### Calculated density and effective electron mass for crystals of space group R-3m

I ran PBE calculations in VASP 6.6.1 for 14 crystals of space group R-3m, and the table gives their density and effective electron mass.

```json
[
  {"crystal": "Li3InO2", "density (g/cm³)": 2.95, "electron mass (mₑ)": 0.6},
  {"crystal": "ZrSn3S8", "density (g/cm³)": 3.98, "electron mass (mₑ)": 0.5},
  {"crystal": "MgPb3Se4", "density (g/cm³)": 7.20, "electron mass (mₑ)": 0.2},
  {"crystal": "HfSn3O8", "density (g/cm³)": 5.89, "electron mass (mₑ)": 0.4},
  {"crystal": "Zr4BiSb3O14", "density (g/cm³)": 6.30, "electron mass (mₑ)": 0.6},
  {"crystal": "RbNbN2", "density (g/cm³)": 5.79, "electron mass (mₑ)": 0.5},
  {"crystal": "Zr2HfGe2O10", "density (g/cm³)": 7.05, "electron mass (mₑ)": 0.7},
  {"crystal": "YSc2In2N5", "density (g/cm³)": 6.23, "electron mass (mₑ)": 0.6},
  {"crystal": "Cs4TiSnI12", "density (g/cm³)": 4.33, "electron mass (mₑ)": 0.4},
  {"crystal": "Rb5AuSb2", "density (g/cm³)": 4.24, "electron mass (mₑ)": 0.2},
  {"crystal": "KYO2", "density (g/cm³)": 4.05, "electron mass (mₑ)": 0.7},
  {"crystal": "Hf5SiN8", "density (g/cm³)": 9.77, "electron mass (mₑ)": 0.3},
  {"crystal": "LiAgCl2", "density (g/cm³)": 3.90, "electron mass (mₑ)": 0.4},
  {"crystal": "ScAuF4", "density (g/cm³)": 6.26, "electron mass (mₑ)": 0.7}
]
```

Knowing the density of a crystal in this set says little about its effective electron mass. At the top of the density range is Hf5SiN8 with 9.77 g/cm³, and at the bottom is Li3InO2 with 2.95 g/cm³. The 3 crystals that contain hafnium have a mean density of 7.57 g/cm³, the others a mean of 5.02 g/cm³.